For 12 films that contain aluminium, the ionisation energy, minimum direct gap and electron affinity were computed with r2SCAN in VASP 6.6.1. The table shows them. The crystal structures had been relaxed with PBEsol before these calculations.

| crystal | crystal structure | film | ionisation energy (eV) | minimum direct gap (eV) | electron affinity (eV) |
|---|---|---|---|---|---|
| NaAlSi(100) | P4/nmm | 12.3 Å | 3.4 | 0.23 | 3.27 |
| YScAlN3(11-20) | P3m1 | 4.8 Å | 3.5 | 0.92 | 2.56 |
| ScAlN2(010) | Pmmn | 4.4 Å | 4.0 | 1.97 | 2.03 |
| Sc3AlInN5(010) | Cm | 4.5 Å | 4.1 | 2.19 | 1.93 |
| InAlSb2(11-20) | R3m | 6.7 Å | 4.9 | 0.46 | 4.72 |
| Al2GaAs3(100) | I-4m2 | 6.0 Å | 5.5 | 0.89 | 4.98 |
| Al2PN(11-20) | P3m1 | 5.2 Å | 5.6 | 2.05 | 3.71 |
| Al2Ga3P5(11-20) | R3m | 7.7 Å | 5.8 | 1.86 | 4.25 |
| AlGaPN(11-20) | P3m1 | 3.5 Å | 5.9 | 2.89 | 3.10 |
| AlN(110) | zinc blende | 18.6 Å | 5.9 | 3.46 | 2.57 |
| AlH3(11-20) | R-3c | 4.4 Å | 6.8 | 3.74 | 3.16 |
| Al2O3(0001) | – | 13 Å, Al at the surface | 6.9 | 5.69 | 1.23 |

The minimum direct gap ranges from 0.23 eV for NaAlSi(100) to 5.69 eV for Al2O3(0001). There is a tendency for the ionisation energy to be higher in crystals whose minimum direct gap is larger. Compare ScAlN2(010) with Al2GaAs3(100): minimum direct gap 1.97 eV against 0.89 eV, ionisation energy 4.0 eV against 5.5 eV. The minimum direct gap of ScAlN2(010) is larger, and still its ionisation energy is lower.